The table below lists the work function and density of states near the Fermi level of 10 films with (100) faces, all of which were calculated with rev-vdW-DF2 in CP2K. Before these calculations, the structures of the crystals had been relaxed with a different method, PBEsol.

```
crystal,crystal structure,film,work function (eV),DOS within 0.2 eV of the Fermi level (states/eV per atom)
LaRhSi3(100),I4mm,4.2 Å,4.32,0.652
BaCu2As2(100),I4/mmm,10.5 Å,4.07,0.510
Pt3Si2Ge(100),–,"8 Å, Ge at the surface",4.95,0.443
HfGeTe(100),P4/nmm,5.8 Å,4.51,0.748
TiGaSb(100),Fdd2,3.9 Å,4.59,0.645
IrSi(100),Pnma,5.5 Å,5.41,0.944
Ti2SeS(100),Imm2,9.9 Å,3.88,0.749
ZrTiSi2(100),Pmn2_1,7.4 Å,3.97,0.595
ZrPtSi2(100),Pmn2_1,4.1 Å,4.71,0.453
PtSi(100),Pnma,5.6 Å,5.32,0.601
```

The two ends of the range of work function are IrSi(100), with the largest work function of 5.41 eV, and Ti2SeS(100), with the smallest work function of 3.88 eV. In this table, the density of states near the Fermi level and the work function do not seem to be related in any clear way.